# Net spin moment per atom, work function and density of states near the Fermi level across films that contain vanadium

This brief covers 7 films that contain vanadium. The net spin moment per atom, work function and density of states near the Fermi level in the table come from my r2SCAN calculations in VASP 6.6.1. The geometries come from an earlier relaxation with PBEsol.

```
crystal         crystal structure                     film  net moment per atom (μB)  work function (eV)  DOS within 0.2 eV of the Fermi level (states/eV per atom)
NbVN2(100)                   Imm2                    7.1 Å                     0.199                4.04                                                       0.17
TiVO4(100)                   Cmmm                    9.7 Å                     0.167                6.34                                                       0.20
TaVN2(11-20)                P-6m2                    4.3 Å                     0.320                4.08                                                       0.32
V5Se2O8(100)                    –  11 Å, Se at the surface                     0.381                5.44                                                       0.36
VO2(001)                 P4_2/mnm                    5.6 Å                     0.333                5.12                                                       0.38
Ti8V4C3O3(110)                  –    7 Å, V at the surface                     0.445                3.34                                                       0.52
Ti2V2CN(100)                 C2/m                   10.2 Å                     0.116                3.72                                                       0.58
```

There is no evident trend connecting the density of states near the Fermi level with the net spin moment per atom in these data. The 4 crystals that contain oxygen have a mean net spin moment per atom of 0.332 μB. The others average 0.212 μB. Ti8V4C3O3(110) has the largest net spin moment per atom here (0.445 μB), while Ti2V2CN(100) has the smallest (0.116 μB).